**Computed defect formation energy, outward shift of the neighbours and maximum shift of a host atom for antimony vacancies**

The following table contains the defect formation energy, outward shift of the neighbours and maximum shift of a host atom of 13 antimony vacancies. These values were obtained by calculation with PET-MAD-S 1.6, run in UPET 0.3.1.

| crystal | crystal structure | defect | defect formation energy (eV) | mean outward shift of neighbours (Å) | max. shift of a host atom (Å) |
|---|---|---|---|---|---|
| TaCoSb | half-Heusler | Sb vacancy, cell of 23 atoms | 0.7 | 0.03 | 0.28 |
| GaIn3Sb3P | Pmm2 | Sb vacancy (site 2 of 3), cell of 31 atoms | 2.1 | -0.16 | 0.71 |
| ThSb2 | Cmme | Sb vacancy (5-fold site), +1.5% biaxial strain in the (110) plane, cell of 23 atoms | 2.5 | 0.07 | 0.09 |
| In3Sb2As | Imm2 | Sb vacancy, +2.25% biaxial strain in the (001) plane, cell of 29 atoms | 2.6 | -0.22 | 0.74 |
| AlGaSbAs | R3m | Sb vacancy, cell of 27 atoms | 2.9 | -0.27 | 0.59 |
| SrPtSb | P-6m2 | Sb vacancy, +0.75% biaxial strain in the (0001) plane, cell of 23 atoms | 2.9 | 0.23 | 0.23 |
| Al2GaIn3Sb6 | Cm | Sb vacancy (site 2 of 6), cell of 35 atoms | 3.0 | -0.73 | 3.05 |
| Hf2CuSb3 | P-4m2 | Sb vacancy (8-fold site), cell of 23 atoms | 3.0 | 0.01 | 0.12 |
| AlGa3Sb3As | R3m | Sb vacancy (site 3 of 3), −1.5% biaxial strain in the (0001) plane, cell of 31 atoms | 3.3 | -0.22 | 0.42 |
| AlGa3Sb4 | Cm | Sb vacancy (site 1 of 6), cell of 31 atoms | 3.4 | -0.26 | 0.79 |
| Al5GaSb6 | Pm | Sb vacancy (site 6 of 6), cell of 23 atoms | 3.8 | -0.17 | 0.67 |
| Ti3W3Sb2 | R32 | Sb vacancy, cell of 31 atoms | 4.0 | -0.06 | 0.13 |
| Nb6BiSb | Pm-3 | Sb vacancy, cell of 31 atoms | 4.9 | -0.05 | 0.05 |

The outward shift of the neighbours ranged from -0.73 Å for the Sb vacancy in Al2GaIn3Sb6 to 0.23 Å for the Sb vacancy in SrPtSb. A smaller maximum shift of a host atom was usually found in the crystals whose outward shift of the neighbours was larger.

Compared with the Sb vacancy in Nb6BiSb, the Sb vacancy in SrPtSb had a larger outward shift of the neighbours, 0.23 Å against -0.05 Å, and yet a larger maximum shift of a host atom, 0.23 Å against 0.05 Å, contrary to the tendency. In the comparison of the Sb vacancy in GaIn3Sb3P with the Sb vacancy in AlGa3Sb3As, the tendency did not hold either. The Sb vacancy in GaIn3Sb3P reached the larger outward shift of the neighbours of the two (-0.16 Å versus -0.22 Å), yet its maximum shift of a host atom (0.71 Å) was larger than that of the Sb vacancy in AlGa3Sb3As (0.42 Å). All defects were treated as neutral, and their energies referred to atoms exchanged with the pure elements.